The table lists the density, volume per atom and formation energy of 15 crystals of space group R3m, calculated with rev-vdW-DF2 in VASP 6.6.1. No calculation is needed for the mean atomic mass, which the formula fixes. Some of these crystals exist only on paper, and calculations of this kind do not show which of them can be made.

| crystal | density (g/cm³) | mean atomic mass (u) | volume per atom (Å³) | formation energy (eV/atom) |
|---|---|---|---|---|
| SrPbPI | 5.69 | 113.17 | 33.031 | -1.094 |
| ScInGe2Sb2Te8 | 6.18 | 112.10 | 30.128 | -0.325 |
| SrPbAsI | 5.97 | 124.16 | 34.526 | -1.111 |
| ScGeBiTe4 | 6.50 | 119.57 | 30.556 | -0.531 |
| ScGeSbSe4 | 5.30 | 79.32 | 24.844 | -0.761 |
| Al2TeSe2 | 4.80 | 67.90 | 23.511 | -0.632 |
| NaAlBrN | 2.57 | 35.97 | 23.223 | -0.212 |
| TaS2 | 7.03 | 81.69 | 19.305 | -1.198 |
| Si6Ge2PbC5 | 4.72 | 41.50 | 14.597 | 0.379 |
| SrPbSbI | 5.92 | 135.87 | 38.108 | -1.034 |
| PdBrCl | 5.54 | 73.92 | 22.164 | -0.381 |
| GaTe | 5.34 | 98.66 | 30.668 | -0.324 |
| PbSnS3 | 5.72 | 84.42 | 24.512 | -0.473 |
| MnSnS3 | 4.46 | 53.97 | 20.071 | -0.550 |
| GePb4C3 | 8.82 | 117.18 | 22.061 | 1.251 |

As a rule, the mean atomic mass is higher where the volume per atom is larger, with some exceptions. ScGeSbSe4 runs against this: its volume per atom is larger than that of GePb4C3 (24.844 Å³ against 22.061 Å³), yet its mean atomic mass is lower (79.32 u against 117.18 u). Averaged over the 3 crystals that contain strontium, the volume per atom is 35.222 Å³, against 23.803 Å³ for the rest. With one element replaced by the next in its group, the volume per atom grows each time: SrPbPI 33.031 Å³, SrPbAsI 34.526 Å³, SrPbSbI 38.108 Å³. The volume per atom hardly separates PdBrCl from GePb4C3 (22.164 Å³ against 22.061 Å³), while the mean atomic mass does (73.92 u against 117.18 u).